# Densities of states near the Fermi level of crystals of space group Immm

Below are the densities of states near the Fermi level of 7 crystals of space group Immm. We calculated them with PBEsol, using FLEUR MaX-R8.1. The geometries come from an earlier relaxation with PBE. Mean atomic mass comes from the chemical formula alone. No calculation was needed for it.

\begin{tabular}{lrr}
\hline
crystal & mean atomic mass (u) & DOS within 0.2 eV of the Fermi level (states/eV per atom) \\
\hline
CdAg2 & 109.4 & 0.30 \\
Hf3CN2 & 95.9 & 0.26 \\
TiTa2C3 & 74.3 & 0.31 \\
Zr2HfN3 & 67.2 & 0.33 \\
Zn2Cu3 & 64.3 & 0.28 \\
Ti2NbN3 & 38.4 & 0.42 \\
Ti3CN2 & 30.6 & 0.36 \\
\hline
\end{tabular}

Here mean atomic mass and density of states near the Fermi level mostly move in opposite directions. A higher mean atomic mass usually comes with a lower density of states near the Fermi level. TiTa2C3 and Zn2Cu3 break the pattern. With 74.3 u against 64.3 u, TiTa2C3 has the higher mean atomic mass. Its density of states near the Fermi level of 0.31 states/eV per atom is higher than the 0.28 states/eV per atom of Zn2Cu3. For the 3 crystals that contain titanium, the density of states near the Fermi level averages 0.36 states/eV per atom. For all the others it averages 0.29 states/eV per atom. Of all the crystals here, Ti2NbN3 has the highest density of states near the Fermi level: 0.42 states/eV per atom. At the other end sits Hf3CN2, with 0.26 states/eV per atom.